Each row holds one of 10 antimony-doped crystals that contain sulfur, together with its distance to the site's neighbours and change in volume per atom. The values come from r2SCAN+D3(BJ) calculations run in the unnamed code.

| crystal | crystal structure | defect | mean distance to neighbours (Å) | change in volume (%) |
|---|---|---|---|---|
| In2Ag2Se3S | C2 | Sb-doped, cell of 32 atoms | 2.7269 | 1.9 |
| NbWSe2S2 | P3m1 | Sb-doped, cell of 24 atoms | 2.9407 | 0.7 |
| Bi3Te2S | P-3m1 | Sb-doped, cell of 36 atoms | 3.0962 | -0.4 |
| TaS2 | R3m | Sb-doped, cell of 24 atoms | 2.8427 | 1.3 |
| GaS | P6_3/mmc | Sb-doped, cell of 32 atoms | 2.6068 | 2.3 |
| SiS2 | Ibam | Sb-doped, cell of 36 atoms | 2.4836 | 2.5 |
| W3MoS8 | P-6m2 | Sb-doped, cell of 36 atoms | 2.7705 | 1.8 |
| TiS2 | CdI2 type | Sb-doped, cell of 27 atoms | 2.8388 | 0.3 |
| CuCSN | R3m | Sb-doped, cell of 32 atoms | 2.0808 | 3.6 |
| Bi2Te2S | R-3m | Sb-doped, cell of 35 atoms | 2.9895 | -0.4 |

Sorting by distance to the site's neighbours brings out a trend: the change in volume per atom is mostly smaller where the distance to the site's neighbours is larger, even if not in every case. One exception is Sb-doped NbWSe2S2: its distance to the site's neighbours is larger than that of Sb-doped TiS2 (2.9407 Å against 2.8388 Å), yet its change in volume per atom is larger, at 0.7 % against 0.3 %.